Mean nearest-neighbour distances of crystals that contain oxygen

To get a feel for how such data can be read, we start from a table of 10 crystals that contain oxygen. Their mean nearest-neighbour distances were calculated with PET-OMAD-S in UPET. We should keep in mind that the mean atomic mass is fixed by the formula and is therefore not a calculated result.

| crystal | mean atomic mass (u) | mean nearest-neighbour distance (Å) |
|---|---|---|
| LiWO2 (R-3m) | 56 | 2.07 |
| W3MoO12 (P4) | 52 | 1.82 |
| Zn5CdO6 (Pmm2) | 45 | 1.98 |
| Hf3TiO8 (P-4m2) | 59 | 2.01 |
| La2O3 (R-3) | 65 | 2.36 |
| K2TaVO6 (Amm2) | 41 | 2.00 |
| TiGeO4 (F-43m) | 31 | 1.75 |
| Al4CdO7 (C2/c) | 28 | 1.80 |
| SrTa2Bi2O9 (I4/mmm) | 72 | 2.10 |
| Cr2InAgO8 (I-4) | 38 | 1.77 |

The mean nearest-neighbour distance and the mean atomic mass generally go up together here: where the mean nearest-neighbour distance is larger, the mean atomic mass is usually higher too. Not every pair follows the trend, however. K2TaVO6 has a larger mean nearest-neighbour distance than W3MoO12, with 2.00 Å compared with 1.82 Å, but its mean atomic mass of 41 u is lower than the 52 u of W3MoO12. W3MoO12 and Al4CdO7 are close in mean nearest-neighbour distance, at 1.82 Å and 1.80 Å, but they differ clearly in mean atomic mass, which is 52 u for W3MoO12 and 28 u for Al4CdO7.